The table below holds elastic constant C12 and density for 17 crystals that contain aluminium. All values were calculated with SevenNet-l3i5 using SevenNet.

```
crystal      structure  C12 (GPa)  density (g/cm³)
ZrAl6W          P4/mmm      142.6              5.6
Nb3AlPtW3           R3      150.2             13.1
Sr2TaAlO6       P4/mcc       73.8              6.5
AlBN2              R3m      229.4              3.3
Al5GaN6           P31m      132.3              3.7
Al3Cu3Pt2        P-6m2      158.7              9.1
Nb3Al3N8           P-6      117.5              3.9
AlFe3C           Pm-3m      109.0              6.5
Al4CuRu           R-3m       76.0              4.5
Al2Hg3S6            R3       25.8              5.0
MgZrAlRu         F-43m      116.1              5.8
Al3GaIn4S12         R3       75.8              4.1
AlP          rock salt       57.0              3.0
Sc2AlBi3         P-6m2       37.1              7.3
Ti3V3Al2C4       P-3m1      125.8              4.6
AlAgPtRu2         I4mm      153.4             11.7
AlGa2Sb2As        P3m1       27.2              4.8
```

Checked elastic constant C12 against density: no clear connection in these data. 3 crystals contain platinum. Their mean density is 11.3 g/cm³, against 4.9 g/cm³ for the rest. The highest density belongs to Nb3AlPtW3 (13.1 g/cm³) and the lowest to AlP (3.0 g/cm³).